The table lists the shear modulus, elastic constant C13, bulk modulus and lattice parameter a of 6 crystals of space group P4/nmm. All values were calculated with optB88-vdW in SIESTA.

```
crystal  shear modulus (GPa)  C13 (GPa)  bulk modulus (GPa)  a (Å)
SnO                     20.4         14               36.13   3.92
PbO                     10.5         17               28.83   4.12
LiMgBi                  21.3         20               34.98   4.40
LiMgSb                  26.3         21               39.32   4.29
CdPbPF                  19.7         41               57.00   4.24
CaCdPF                  29.5         41               63.18   4.13
```

Sorting by bulk modulus roughly sorts the crystals by elastic constant C13 as well. Where the bulk modulus is higher, the elastic constant C13 is usually higher. Compare SnO with PbO. The bulk modulus is 36.13 GPa for SnO and 28.83 GPa for PbO. The elastic constant C13, however, is 14 GPa for SnO and 17 GPa for PbO, so that of SnO is lower.